The table below lists the band gap, bulk modulus, density and elastic constant C11 of 12 crystals that contain hydrogen. All values were calculated with PBE in GPAW 26.7.0.

| crystal | band gap (eV) | bulk modulus (GPa) | density (g/cm³) | C11 (GPa) |
|---|---|---|---|---|
| NaLiSiH6 (F-43m) | 1.536 | 31.4 | 1.22 | 59 |
| LiScCoH5 (P4/nmm) | 0.212 | 49.6 | 2.87 | 109 |
| AlH3 (Fd-3m) | 3.113 | 34.5 | 1.08 | 70 |
| YHF2 (P4/mmm) | 4.079 | 58.0 | 2.64 | 204 |
| Cs2HI (P4/mbm) | 2.926 | 8.5 | 3.66 | 16 |
| NaZnH3 (cubic perovskite) | 0.000 | 50.7 | 3.04 | 77 |
| RbKH2 (R-3m) | 3.114 | 12.9 | 2.10 | 25 |
| CsRbH2 (R-3m) | 2.516 | 10.2 | 3.01 | 20 |
| Cs2HF (R-3m) | 3.199 | 14.9 | 3.87 | 26 |
| NaH (rock salt) | 3.774 | 23.4 | 1.42 | 44 |
| YH3 (ReO3 type) | 2.540 | 35.6 | 1.99 | 99 |
| SrAgHSe (P4/nmm) | 1.134 | 44.0 | 5.65 | 91 |

Comparing any two crystals in the table, the one with the higher bulk modulus will usually have the higher elastic constant C11 too. This is a general pattern rather than a rule without exceptions. NaZnH3 does not follow this pattern. Its bulk modulus of 50.7 GPa is higher than the 35.6 GPa of YH3, yet its elastic constant C11, 77 GPa, is lower than that of YH3 (99 GPa). We can split the table into two groups. The 3 crystals that contain caesium have an average bulk modulus of 11.2 GPa, and the other crystals average 37.8 GPa. The crystal with the highest bulk modulus is YHF2 (58.0 GPa), and the one with the lowest bulk modulus is Cs2HI (8.5 GPa).

Measured volumes are usually slightly smaller than those from PBE, so the densities from PBE tend to be slightly too low. Calculations like these cannot show whether all of the crystals can be made, and some of them have so far existed only on paper.